**Calculated formation energies for crystals that contain bismuth**

The table covers 16 crystals that contain bismuth. Its columns give the formation energies, computed with PBE in VASP. Unlike the other values, the mean atomic mass is simply worked out from the formula.

| crystal | mean atomic mass (u) | formation energy (eV/atom) |
|---|---|---|
| NaBiS2 (R-3m) | 74 | -0.75 |
| Cs2VBiO4 (C2) | 74 | -1.58 |
| GeBi2Te2S2 (R-3m) | 116 | -0.01 |
| In7Au4Bi (Amm2) | 150 | -0.21 |
| Ti4CrBi2 (I4/mcm) | 94 | -0.22 |
| ScPb2BiO6 (P4/mmm) | 76 | -1.54 |
| La4BiSb (Cmmm) | 148 | -0.84 |
| BiSb2I2Br (P2_1) | 131 | -0.23 |
| SnBi2Te2S2 (I-4m2) | 122 | -0.13 |
| MnBiO3 (P4mm) | 62 | -1.39 |
| RbZr2BiO6 (P4/mmm) | 57 | -2.52 |
| Cs4VBiCl12 (R-3m) | 68 | -1.52 |
| La3Cr3Bi4 (I-4) | 141 | -0.23 |
| NdNi2Bi2 (P4/nmm) | 136 | -0.33 |
| MnFeBi2O6 (R3) | 62 | -1.33 |
| AlGa2BiAs2 (I-4m2) | 88 | -0.22 |

Compare the mean atomic mass with the formation energy. In most cases the crystal whose mean atomic mass is higher also has the higher formation energy. La4BiSb and Ti4CrBi2 break the pattern. With 148 u against 94 u, La4BiSb has the higher mean atomic mass. Its formation energy of -0.84 eV/atom is lower than the -0.22 eV/atom of Ti4CrBi2.

Of all the crystals here, GeBi2Te2S2 has the highest formation energy: -0.01 eV/atom. At the other end sits RbZr2BiO6, with -2.52 eV/atom. Take the averages. The 5 crystals that contain oxygen come to -1.67 eV/atom in formation energy, and the rest to -0.43 eV/atom.